Using G0W0@PBE as implemented in VASP, we computed the band gaps of 15 crystals that contain germanium, and the table shows them side by side. The atomic positions and cell shapes were taken from r2SCAN+rVV10 relaxations done beforehand. One column stands apart: the mean atomic mass follows from the composition, not from the calculations.

| crystal | band gap (eV) | mean atomic mass (u) |
|---|---|---|
| GeH2 (P2_12_12_1) | 1.7 | 24.9 |
| GeF2 (P2_12_12_1) | 6.2 | 36.9 |
| Ge2OF2 (C2/m) | 4.7 | 39.9 |
| GeO (P4/nmm) | 1.3 | 44.3 |
| Ge2SeS (Pmn2_1) | 1.3 | 64.1 |
| Ge4Se3S (Pm) | 1.3 | 69.9 |
| Ge4TeSe2S (Pm) | 1.0 | 76.0 |
| GeICl (Pnma) | 3.6 | 78.3 |
| Ge4Te2SeS (Pm) | 0.7 | 82.1 |
| Ge3SnTeSe3 (Pm) | 0.8 | 87.6 |
| Ge3PbSe4 (Pm) | 0.9 | 92.6 |
| GeSn3Se4 (Pm) | 0.8 | 93.1 |
| Ge2Sn2Te2SeS (Pm) | 0.6 | 93.6 |
| Ge2Sn2Te3Se (Pm) | 0.5 | 105.6 |
| ScGeBi3Se7 (P3m1) | 1.0 | 108.1 |

Sorting the table by band gap reveals a broad trend: crystals with a larger band gap mostly have a lower mean atomic mass. One pair that goes against it is ScGeBi3Se7 and Ge4Te2SeS. Although ScGeBi3Se7 has the larger band gap, 1.0 eV compared with 0.7 eV, its mean atomic mass of 108.1 u is higher than the 82.1 u of Ge4Te2SeS. A mean band gap of 0.9 eV for the 10 crystals that contain selenium stands against 3.5 eV for all the others.